## A computational survey of longitudinal speed of sound, minimum optical phonon frequency and bulk modulus in crystals of space group I4/mmm

Calculated values of the longitudinal speed of sound, minimum optical phonon frequency and bulk modulus are presented for 12 crystals of space group I4/mmm. The calculations were carried out with UPET at the PET-OMat-S level.

| crystal | longitudinal speed of sound (km/s) | min. optical phonon at Γ (cm⁻¹) | bulk modulus (GPa) |
|---|---|---|---|
| Hf2Cr3N5 | 6.147 | -186.4 | 200.49 |
| BaCrSb2 | 3.214 | -102.4 | 34.69 |
| CdPb2Te2Se | 2.852 | -76.0 | 34.23 |
| SnPb2SeS2 | 3.409 | -38.1 | 48.69 |
| BaLi2Se2 | 3.855 | 61.3 | 37.23 |
| Ag5Au4 | 3.168 | 66.9 | 107.74 |
| LaMn4Ga8 | 4.388 | 91.0 | 74.87 |
| TiMn2Ga5 | 5.088 | 102.2 | 107.09 |
| Ti2NiSi6 | 7.852 | 133.0 | 127.76 |
| VCu8 | 4.795 | 134.4 | 137.72 |
| CoCu8 | 4.927 | 145.9 | 146.91 |
| Fe2Ni | 5.228 | 151.4 | 162.24 |

Hf2Cr3N5 shows the highest bulk modulus of the set (200.49 GPa). At the other end lies CdPb2Te2Se, with 34.23 GPa. In broad terms, the longitudinal speed of sound tends to be higher where the bulk modulus is higher.

One exception is Ag5Au4 relative to BaLi2Se2. The bulk modulus is 107.74 GPa for Ag5Au4 and 37.23 GPa for BaLi2Se2, but the longitudinal speed of sound of Ag5Au4, 3.168 km/s, is lower than the 3.855 km/s of BaLi2Se2. Among the 3 crystals that contain selenium, the mean bulk modulus is 40.05 GPa. The remaining crystals have a mean of 122.17 GPa. Negative entries in the phonon frequency table denote imaginary frequencies, indicating that the structure is not stable in this form.